Listed below are distance to the site's neighbours and change in volume per atom for 19 point defects in crystals that contain bromine. None of the values is measured, since all come from PET-OMat-S+D3(BJ) calculations in UPET 0.3.1.

| crystal | crystal structure | defect | mean distance to neighbours (Å) | change in volume (%) |
|---|---|---|---|---|
| AuBr | P4_2/ncm | 25% Cd, +1.2% biaxial strain in the (001) plane | 3.0092 | 6.720 |
| La2Br3Cl3 | Pm | 16.7% Se | 3.3432 | 1.878 |
| Ag3Br2Cl | P-3m1 | Hg-doped, cell of 24 atoms | 2.9698 | 1.749 |
| CsK3Br4 | Im-3m | Te-doped, cell of 32 atoms | 3.5840 | 1.704 |
| Ti2BrN2Cl | Pmm2 | Te-doped, cell of 24 atoms | 2.7386 | 1.210 |
| MoTe4Br | P-1 | Bi-doped, cell of 24 atoms | 2.9604 | 1.101 |
| RbBr | P4/mmm | 12.5% Se, +1% biaxial strain in the (001) plane | 3.5324 | 0.978 |
| Mg2IBr3 | P3m1 | Au-doped, cell of 24 atoms | 2.7890 | 0.742 |
| InBrO | Pmmn | Cd-doped, cell of 24 atoms | 2.3596 | 0.261 |
| Rb3BrCl2 | P-6m2 | Se-doped, cell of 24 atoms | 3.4052 | 0.215 |
| CdHgBr4 | P-4m2 | Te-doped, +0.75% biaxial strain in the (001) plane, cell of 24 atoms | 2.6977 | 0.142 |
| Cs2SnBr6 | Fm-3m | 4.17% Se | 2.6017 | -0.071 |
| ZrHfBr8 | P2 | S-doped, cell of 40 atoms | 2.2479 | -0.220 |
| Hg3Te2Br2 | I2_13 | S-doped, cell of 28 atoms | 2.4612 | -0.785 |
| Na2BrF | P4/mmm | S-doped, cell of 32 atoms | 2.6381 | -0.794 |
| SbBr3 | R-3 | Cd-doped, cell of 32 atoms | 2.7935 | -0.995 |
| Mg4AsBr3Cl2 | P-62m | 12.5% Cu | 2.6450 | -1.542 |
| Bi2BrClO2 | P4mm | Hf-doped, cell of 24 atoms | 2.0857 | -1.748 |
| NiIBr | R3m | S-doped, cell of 24 atoms | 2.2894 | -2.132 |

In most cases, a larger change in volume per atom goes with a larger distance to the site's neighbours. One exception concerns Cd-doped InBrO and Cd-doped SbBr3. Of the two, Cd-doped InBrO has the larger change in volume per atom, at 0.261 % compared with -0.995 %. Its distance to the site's neighbours of 2.3596 Å is nevertheless smaller than the 2.7935 Å found for Cd-doped SbBr3. Another exception involves Te-doped Ti2BrN2Cl and Se-doped Rb3BrCl2. Here Te-doped Ti2BrN2Cl has a larger change in volume per atom, 1.210 % versus 0.215 %. Its distance to the site's neighbours of 2.7386 Å is still smaller than the 3.4052 Å of Se-doped Rb3BrCl2.